### Table: band gap and shear modulus for crystals that contain selenium

We ran LDA calculations in GPAW on 15 crystals that contain selenium and collected their band gap and shear modulus in the table below.

```
crystal,structure,band gap (eV),shear modulus (GPa)
FeSe2,Pnnm,0.319,110.3
OsSe2,Pnnm,0.341,103.1
CaMgSe2,P4/mmm,1.230,39.9
LaY3Se4,Pm-3m,0.000,34.8
Sn2SeS,P4/mmm,0.000,32.3
SnPb2TeSe2,I4/mmm,0.000,29.8
SrCu2Se2,I4/mmm,0.745,25.4
HgSe,rock salt,0.000,25.2
MgZn2Se3,Imm2,1.644,24.2
ZnCdSeS,R3m,1.055,24.0
CrAgTeSe,R3m,0.000,23.7
K2Li2SeS,Imma,2.929,19.0
Cd2SeS,R3m,0.533,17.6
Cd2TeSe,P-4m2,0.359,16.0
Cu2Se,antifluorite,0.000,3.5
```

No crystal in the table has a shear modulus above that of FeSe2 (110.3 GPa) or below that of Cu2Se (3.5 GPa). Knowing the band gap of a crystal here does not tell you much about its shear modulus. Whether all of these crystals can be made is not something these calculations reveal. Some of them exist only on paper.